Crystals that contain germanium: minimum optical phonon frequency, bulk modulus and volume per atom

Values of minimum optical phonon frequency, bulk modulus and volume per atom for 8 crystals that contain germanium. They were calculated in UPET with PET-MAD-S 1.6.

```
crystal,structure,min. optical phonon at Γ (cm⁻¹),bulk modulus (GPa),volume per atom (Å³)
Ge7Se5S2,C2/m,-105.45,40.4,21.904
ZnAg2GeTe2Se2,P1,27.15,46.4,27.600
GeSn5C4,R3m,40.47,106.1,18.051
Si4GePb,P3m1,50.50,65.8,23.707
Pd2Pt2Si3Ge,Pm,58.78,154.5,15.280
Ta2GeSnC2,P3m1,59.50,141.1,17.052
HfSiGe2O8,Cmm2,104.92,246.5,9.716
TaWSi2Ge2,Amm2,138.74,163.8,14.683
```

The bulk modulus of HfSiGe2O8 is 246.5 GPa, the highest here. The bulk modulus of Ge7Se5S2 is 40.4 GPa, the lowest here. A larger volume per atom mostly goes with a lower bulk modulus in this table. Compare ZnAg2GeTe2Se2 with Ge7Se5S2. ZnAg2GeTe2Se2 has the larger volume per atom (27.600 Å³ against 21.904 Å³), but its bulk modulus is higher (46.4 GPa against 40.4 GPa).

Some frequencies below may be negative. These are imaginary frequencies, and they mean the structure is not stable in this form.